Logged here are 9 tin-doped crystals with their distance to the site's neighbours, change in volume per atom and substitution energy, computed at the PET-MAD-S 1.6+D3(BJ) level using UPET.

```
crystal       crystal structure                      defect  mean distance to neighbours (Å)  change in volume (%)  substitution energy (eV)
Sc2Ga3InN6                   Pm  Sn-doped, cell of 24 atoms                             2.19                  2.43                      0.72
GaBP2                       R3m  Sn-doped, cell of 28 atoms                             2.41                  1.85                      1.52
AlGaIn2As2P2                 Cm  Sn-doped, cell of 32 atoms                             2.54                  0.19                      0.58
In2AsP                     P3m1  Sn-doped, cell of 36 atoms                             2.59                  0.26                      0.45
GaInCu2Se4                  I-4  Sn-doped, cell of 32 atoms                             2.61                  1.78                      1.34
AlInAs2                   P-4m2  Sn-doped, cell of 32 atoms                             2.62                  1.65                      1.02
InAlSb2                   P-4m2  Sn-doped, cell of 32 atoms                             2.70                  0.13                      0.98
YScPt2Bi2                 P-4m2  Sn-doped, cell of 24 atoms                             2.72                 -0.61                     -0.30
RuSb2                      Pnnm  Sn-doped, cell of 24 atoms                             2.87                 -0.02                      0.37
```

The largest distance to the site's neighbours in the table belongs to Sn-doped RuSb2 (2.87 Å), and the smallest to Sn-doped Sc2Ga3InN6 (2.19 Å). Taken across the table, the crystals with the larger change in volume per atom mostly show the smaller distance to the site's neighbours. Sn-doped GaInCu2Se4 goes against this: its change in volume per atom is larger than that of Sn-doped AlGaIn2As2P2 (1.78 % against 0.19 %), yet its distance to the site's neighbours is larger (2.61 Å against 2.54 Å). Splitting the table, the 4 crystals that contain gallium average 2.44 Å in distance to the site's neighbours, and the rest average 2.70 Å. Defect energies are given for neutral defects, with atoms exchanged with the pure elements.